Using MACE 0.3.16, I obtained the volume per atom, formation energy and density of 10 crystals that contain magnesium at the MACE-MPA-0 level. These calculated values are listed in the table.

| crystal | structure | volume per atom (Å³) | formation energy (eV/atom) | density (g/cm³) |
|---|---|---|---|---|
| LaLuMgO4 | Aem2 | 13.09 | -3.3261 | 7.29 |
| Mg2ZnCdO4 | Pmm2 | 10.85 | -2.0026 | 5.56 |
| MgZn2 | C2/m | 16.85 | -0.0479 | 5.10 |
| MgS | NiAs type | 17.82 | -1.4032 | 2.63 |
| Mg2SiO4 | I4/mmm | 9.42 | -2.5890 | 3.54 |
| Mg3Au | P-6m2 | 21.27 | -0.1936 | 5.27 |
| MgZnGeO4 | C2/m | 11.55 | -2.0094 | 4.65 |
| MgSiO3 | Pnma | 8.44 | -2.7403 | 3.95 |
| MgZn4SnO6 | P3m1 | 13.30 | -1.6648 | 5.21 |
| MgSc2S4 | spinel | 21.98 | -1.7870 | 2.62 |

The formation energy and the volume per atom broadly go together in this table. A higher formation energy usually comes with a larger volume per atom. This does not hold for MgZn2 and MgSc2S4. Although MgZn2 has the higher formation energy (-0.0479 eV/atom against -1.7870 eV/atom), its volume per atom (16.85 Å³) is smaller than that of MgSc2S4 (21.98 Å³). I also find the opposite behaviour for Mg2ZnCdO4 and LaLuMgO4, where the higher formation energy belongs to Mg2ZnCdO4 (-2.0026 eV/atom, compared with -3.3261 eV/atom for LaLuMgO4) but the volume per atom of Mg2ZnCdO4, 10.85 Å³, is smaller than the 13.09 Å³ obtained for LaLuMgO4. The mean formation energy is -2.3887 eV/atom among the 6 crystals that contain oxygen and -0.8579 eV/atom among those that do not. Of the crystals in the table, MgZn2 has the highest formation energy, -0.0479 eV/atom, and LaLuMgO4 has the lowest, -3.3261 eV/atom.